Change in volume per atom and distance to the site's neighbours for a set of point defects in crystals that contain zinc

Each row gives change in volume per atom and distance to the site's neighbours for one of 16 point defects in crystals that contain zinc. The values come from PBEsol calculations in VASP.

```
crystal,crystal structure,defect,change in volume (%),mean distance to neighbours (Å)
MgZn3Hg2Te6,Cm,16.7% As,-4.1,2.543
ZnIn2S4,spinel,"Cu-doped, cell of 28 atoms",-0.9,2.303
ZnAlGaO4,Imma,"Li-doped, cell of 28 atoms",-0.5,1.969
ZnCdO2,P3m1,"Ni-doped, cell of 36 atoms",-0.3,1.948
ZnCd3Te3Se,R3m,"Sb-doped, cell of 32 atoms",-0.3,2.644
Zn2CdHgS4,R3m,6.25% P,-0.2,2.346
Zn2In2CdO6,R3m,16.7% Ga,0.0,1.876
Zn3BeS4,P3m1,"P-doped, cell of 32 atoms",0.0,2.227
MgZnCdO3,P3m1,"Cu-doped, −1% biaxial strain in the (0001) plane, cell of 24 atoms",0.1,2.135
ZnSnO3,C2/m,8.33% N,0.9,2.041
Zn3Te2Se,P3m1,5.56% Ga,0.9,2.707
Zn4TeSeS2,Pmm2,"12.5% Cl, −3% biaxial strain in the (010) plane",2.0,2.562
ScZnGaO4,R3m,"F-doped, cell of 28 atoms",2.3,2.271
Mg4ZnO5,C2/m,"Ag-doped, cell of 30 atoms",2.5,2.253
MgZnSi2O6,R3,"In-doped, cell of 40 atoms",4.1,2.246
Zn2GaCuS4,I-42m,25% Br,10.7,2.635
```

Zn3Te2Se with 5.56% Ga and Zn2In2CdO6 with 16.7% Ga mark the two ends of the distance to the site's neighbours range. The value is 2.707 Å for Zn3Te2Se with 5.56% Ga and 1.876 Å for Zn2In2CdO6 with 16.7% Ga. The distance to the site's neighbours does not follow the change in volume per atom in any clear way in these data.